With LDA in VASP, the minimum direct gaps were calculated for 12 crystals that contain potassium. The table collects the results. The geometries come from an earlier relaxation with PBE. Mean atomic masses are derived from the formulas and do not come from the calculations.

```
crystal       structure  minimum direct gap (eV)  mean atomic mass (u)
KBiTe2             R-3m                      1.1                 125.8
KInTe2           I4/mcm                      1.1                 102.3
KIn2AgSe4           I-4                      0.4                  86.6
KInSe2            I-42d                      1.2                  78.0
K2Te       antifluorite                      2.0                  68.6
KIn2AgS4            I-4                      0.8                  63.1
K5AgS3            P-62m                      1.0                  44.4
K4VSbO6              P3                      1.7                  35.4
KAlMo2O8          P-3m1                      4.0                  32.2
K2MgF4           I4/mmm                      6.2                  25.5
KNaPdH4           I-4m2                      2.1                  24.6
K3CO3F             R-3c                      3.5                  24.5
```

Of all entries, K2MgF4 has the largest minimum direct gap (6.2 eV) and KIn2AgSe4 the smallest (0.4 eV). On the whole, minimum direct gap and mean atomic mass move in opposite directions: where the minimum direct gap is larger, the mean atomic mass tends to be lower. One exception is KInSe2: its minimum direct gap is larger than that of K5AgS3 (1.2 eV against 1.0 eV), yet its mean atomic mass is higher, at 78.0 u against 44.4 u. In the comparison of KBiTe2 with KIn2AgS4, the tendency breaks down as well. The minimum direct gap is larger for KBiTe2 (1.1 eV) than for KIn2AgS4 (0.8 eV), but the mean atomic mass of KBiTe2, 125.8 u, is higher than the 63.1 u found for KIn2AgS4. The 4 crystals that contain indium have a mean minimum direct gap of 0.9 eV. For the others, the mean is 2.7 eV.